**Calculated band gap and formation energy of crystals of space group R-3m that contain oxygen**

Calculated band gap and formation energy are tabulated for 8 crystals of space group R-3m that contain oxygen. Calculations were done with PBEsol in VASP. No calculation was needed for the mean atomic mass, which follows directly from the formula.

```
crystal     band gap (eV)  formation energy (eV/atom)  mean atomic mass (u)
Ca2Ir3O8              0.0                       -1.54                 60.37
Pb2SO                 0.0                       -0.73                115.61
Au2IO3                0.0                        0.02                 94.81
CuAuO2                0.0                       -0.07                 73.13
Mg6SnO7               0.5                       -2.50                 26.90
LaZnPO                1.2                       -1.94                 62.82
Cs2CdTe2O6            3.6                       -1.38                 66.31
Ba3Nb2O8              4.5                       -2.97                 55.83
```

A higher formation energy mostly goes with a higher mean atomic mass here. Compare Ca2Ir3O8 (formation energy -1.54 eV/atom, mean atomic mass 60.37 u) with LaZnPO (formation energy -1.94 eV/atom, mean atomic mass 62.82 u). Ca2Ir3O8 has the higher formation energy, yet the lower mean atomic mass. Au2IO3 has the highest formation energy in the table, at 0.02 eV/atom. Ba3Nb2O8 has the lowest, at -2.97 eV/atom.